The table below lists the outward shift of the neighbours, density of states near the Fermi level, defect formation energy and maximum shift of a host atom of 15 iridium vacancies, which we calculate with r2SCAN in the unnamed plane-wave code.

<table>
<tr><th>crystal</th><th>crystal structure</th><th>defect</th><th>mean outward shift of neighbours (Å)</th><th>DOS within 0.4 eV of the Fermi level (states/eV per atom)</th><th>defect formation energy (eV)</th><th>max. shift of a host atom (Å)</th></tr>
<tr><td>SrCaIr3O8</td><td>R3m</td><td>Ir vacancy, cell of 25 atoms</td><td>0.27</td><td>0.6</td><td>2.902</td><td>0.399</td></tr>
<tr><td>Nb3Ir</td><td>Pm-3n</td><td>Ir vacancy, cell of 31 atoms</td><td>0.01</td><td>0.8</td><td>3.617</td><td>0.015</td></tr>
<tr><td>LaIr3Ge2</td><td>P6/mmm</td><td>Ir vacancy, cell of 35 atoms</td><td>0.00</td><td>0.4</td><td>1.507</td><td>0.141</td></tr>
<tr><td>LaIrSi3</td><td>I4mm</td><td>Ir vacancy, cell of 24 atoms</td><td>−0.01</td><td>0.3</td><td>3.992</td><td>0.262</td></tr>
<tr><td>VIr3</td><td>I4/mmm</td><td>Ir vacancy (site 1 of 2), cell of 31 atoms</td><td>−0.03</td><td>0.8</td><td>3.051</td><td>0.059</td></tr>
<tr><td>CuIr</td><td>R-3m</td><td>Ir vacancy, cell of 31 atoms</td><td>−0.03</td><td>0.9</td><td>1.813</td><td>0.072</td></tr>
<tr><td>ThIr2Si2</td><td>P4/nmm</td><td>Ir vacancy (4-fold site), cell of 29 atoms</td><td>−0.04</td><td>0.5</td><td>2.686</td><td>0.080</td></tr>
<tr><td>AlIr</td><td>P3m1</td><td>Ir vacancy (site 1 of 4), −3% biaxial strain in the (0001) plane, cell of 31 atoms</td><td>−0.04</td><td>0.5</td><td>1.266</td><td>0.119</td></tr>
<tr><td>Ti5Ir6Mo</td><td>Pm</td><td>Ir vacancy (site 4 of 6), cell of 23 atoms</td><td>−0.04</td><td>0.6</td><td>2.323</td><td>0.247</td></tr>
<tr><td>TiAlIr2</td><td>P4/mmm</td><td>Ir vacancy, cell of 31 atoms</td><td>−0.05</td><td>0.4</td><td>2.068</td><td>0.119</td></tr>
<tr><td>Al4CuIr</td><td>I422</td><td>Ir vacancy, cell of 23 atoms</td><td>−0.06</td><td>0.4</td><td>2.870</td><td>0.148</td></tr>
<tr><td>Pd2PtIrSi4</td><td>Pm</td><td>Ir vacancy, cell of 31 atoms</td><td>−0.07</td><td>0.2</td><td>2.594</td><td>0.189</td></tr>
<tr><td>Pt3IrSi4</td><td>Pm</td><td>Ir vacancy, cell of 31 atoms</td><td>−0.08</td><td>0.2</td><td>2.124</td><td>0.198</td></tr>
<tr><td>ZrTaIr2Si2</td><td>Pmn2_1</td><td>Ir vacancy (site 2 of 2), cell of 23 atoms</td><td>−0.10</td><td>0.5</td><td>3.102</td><td>0.154</td></tr>
<tr><td>Zr2PtIr3Si4</td><td>P-4m2</td><td>Ir vacancy (5-fold site), cell of 39 atoms</td><td>−0.22</td><td>0.3</td><td>2.744</td><td>0.243</td></tr>
</table>

The defect formation energy ranges from 1.266 eV for the Ir vacancy in AlIr to 3.992 eV for the Ir vacancy in LaIrSi3. We find no clear connection between the maximum shift of a host atom and the defect formation energy of these crystals. All defects here carry no charge. Their energies assume exchange of atoms with the pure elements.